### Computed defect formation energy and maximum gap near the Fermi level for a set of point defects in crystals that contain sulfur

For each of 11 point defects in crystals that contain sulfur, the defect formation energy and maximum gap near the Fermi level were calculated using LDA as implemented in VASP, and the results are collected in the following table.

| crystal | crystal structure | defect | defect formation energy (eV) | max. gap near the Fermi level (eV) |
|---|---|---|---|---|
| WS2 | – | S-on-W antisite, sheet, cell of 36 atoms | 7.5 | 0.635 |
| Mg4Se3S | R3m | Se vacancy (site 2 of 3), cell of 31 atoms | 4.0 | 1.426 |
| ZnGa2Se2S2 | Cmm2 | Ga vacancy, cell of 27 atoms | 3.9 | 0.596 |
| MoS2 | – | S-on-Mo antisite, sheet, cell of 36 atoms | 2.7 | 0.553 |
| SnPbSeS | – | Pb-on-Se antisite, sheet, cell of 36 atoms | 2.7 | 0.555 |
| Ge2SeS | R3m | Ge-on-Se antisite, cell of 28 atoms | 1.7 | 0.242 |
| ScBiTeSeS | – | Te-on-S antisite (next to 2 Bi and 4 Sc), sheet, cell of 20 atoms | 1.3 | 0.577 |
| HfSeS | – | Se-on-S antisite (site 1 of 3), sheet, cell of 27 atoms | 0.6 | 0.467 |
| ZnCdSeS | P3m1 | Se-on-S antisite, −1.5% biaxial strain in the (0001) plane, cell of 36 atoms | 0.3 | 0.484 |
| GeSeS | – | Se vacancy, sheet, cell of 35 atoms | 0.1 | 0.235 |
| Sn3Se5S | P3m1 | S-on-Se antisite (site 2 of 5), cell of 36 atoms | -0.3 | 0.351 |

In most cases, a crystal whose defect formation energy is higher also has a maximum gap near the Fermi level that is larger. The Ge-on-Se antisite in Ge2SeS and the Se-on-S antisite in ZnCdSeS depart from this trend: the Ge-on-Se antisite in Ge2SeS has the higher defect formation energy (1.7 eV against 0.3 eV), yet its maximum gap near the Fermi level is smaller (0.242 eV against 0.484 eV). The Se vacancy in Mg4Se3S shows the largest maximum gap near the Fermi level of all entries, 1.426 eV. At the other end of the range lies the Se vacancy in GeSeS, with 0.235 eV. In all cases the defects carry no charge, and the energies assume that atoms are exchanged with the pure elements.